### Reading a table of point defects in crystals that contain silicon: change in volume per atom and density of states near the Fermi level

Here 10 point defects in crystals that contain silicon are set out with their change in volume per atom and density of states near the Fermi level. None of these figures is measured: each was computed with PBEsol in the unnamed code.

```
crystal      crystal structure                                                                defect  change in volume (%)  DOS within 0.4 eV of the Fermi level (states/eV per atom)
Ni3PtSi4                    Pm                                            Ag-doped, cell of 32 atoms                  2.33                                                       0.30
TaNbSi2C4                 P3m1                                            Ga-doped, cell of 32 atoms                  1.07                                                       0.33
Ti6SiGe2                 P-62m                                            As-doped, cell of 54 atoms                  0.05                                                       0.68
SrAuSi3                   I4mm  Cd-doped, +0.75% biaxial strain in the (001) plane, cell of 45 atoms                  0.53                                                       0.25
TiTa2Si2                P4/mbm                                            Ge-doped, cell of 30 atoms                  0.45                                                       0.36
ZrTiSi4                   Amm2                                            Ni-doped, cell of 30 atoms                 -0.78                                                       0.29
CoSi2                 fluorite                                            Ge-doped, cell of 24 atoms                  3.92                                                       0.23
W2Si3Ge                   Cmmm                                             V-doped, cell of 24 atoms                 -0.74                                                       0.21
Si3Ge2Sn2C3                R3m                                                                25% In                  1.81                                                       0.13
CoNi3Si8                  Cmmm                                                              12.5% Ge                  2.18                                                       0.22
```

The change in volume per atom is largest for Ge-doped CoSi2 (3.92 %) and smallest for Ni-doped ZrTiSi4 (-0.78 %). Setting the density of states near the Fermi level against the change in volume per atom, we find no consistent pattern in these crystals.